## Data memo: mean nearest-neighbour distance and band gap of films that contain sulfur

For each of 9 films that contain sulfur, the mean nearest-neighbour distance and band gap were calculated with r2SCAN using VASP 6.6.1 and are given in the table below.

| crystal | crystal structure | film | mean nearest-neighbour distance (Å) | band gap (eV) |
|---|---|---|---|---|
| Zn2BeS3(11-20) | P3m1 | 3.7 Å | 2.128 | 3.9 |
| MgCdSeS(11-20) | P3m1 | 6.3 Å | 2.454 | 2.9 |
| Na3SbS4(001) | I-43m | 17.8 Å | 2.561 | 2.5 |
| Cd3Se2S(100) | Imm2 | 6.5 Å | 2.540 | 2.0 |
| Cs2S3(100) | Cmc2_1 | 15.1 Å | 2.626 | 1.8 |
| Cu2S(001) | P4_32_12 | 5.2 Å | 2.174 | 1.4 |
| PtS(101) | P4_2/mmc | 12.1 Å | 2.283 | 0.7 |
| Cu2SiSeS2(010) | Imm2 | 22.0 Å | 2.193 | 0.6 |
| TiMo2S4(010) | C2/m | 6.3 Å | 2.341 | 0.0 |

No clear relation between the band gap and the mean nearest-neighbour distance is apparent in these data. Cs2S3(100) has the largest mean nearest-neighbour distance in the table, 2.626 Å, and Zn2BeS3(11-20) the smallest, 2.128 Å.